### Crystals of space group P31m: band gaps

Table of band gaps for 10 crystals of space group P31m. The calculations were done in GPAW with HSE06@PBE. The structures used here were relaxed with PBEsol first. Mean atomic mass is worked out from the formula, not computed in the runs.

```
crystal,band gap (eV),mean atomic mass (u)
AlIn5N6,1.213,57.09
Zn3Be3Te2Se3S,2.904,62.28
Ga5InN6,2.596,45.62
GeSn5C6,2.054,61.52
Si5GeC6,1.307,23.76
Mg3Si2GeP3N3,2.483,28.05
Y5AlN6,2.722,46.30
Al2In3BSb3P3,0.989,72.29
Ga6PN5,2.449,43.28
Al6Sb3AsP2,0.925,55.34
```

There is no obvious pattern linking band gap to mean atomic mass among these crystals. Mean band gap: 1.462 eV for the 4 crystals that contain aluminium, 2.299 eV for all others.